# Table of Debye temperature and lattice parameter a for crystals of space group P-4m2 that contain nitrogen

The table lists Debye temperature and lattice parameter a for 11 crystals of space group P-4m2 that contain nitrogen. All values were calculated at the PBEsol level with Quantum ESPRESSO 7.5.

| crystal | elastic Debye temperature (K) | a (Å) |
|---|---|---|
| AlBN2 | 1192.63 | 2.80 |
| B2PN | 1302.92 | 2.89 |
| GaAl3N4 | 805.82 | 3.12 |
| ScAl5N6 | 756.79 | 3.15 |
| ScAlGa2N4 | 566.54 | 3.22 |
| ScGaN2 | 477.05 | 3.31 |
| Al2PN | 628.63 | 3.48 |
| ScInN2 | 394.51 | 3.49 |
| Ga2PN | 485.74 | 3.52 |
| YScN2 | 386.49 | 3.58 |
| In2PN | 305.74 | 3.84 |

The highest Debye temperature in the table belongs to B2PN, at 1302.92 K. The lowest belongs to In2PN, at 305.74 K. Crystals with a higher Debye temperature mostly have a smaller lattice parameter a. The tendency does not hold for B2PN compared with AlBN2. B2PN has the higher Debye temperature, 1302.92 K against 1192.63 K. Its lattice parameter a of 2.89 Å is still larger than the 2.80 Å of AlBN2.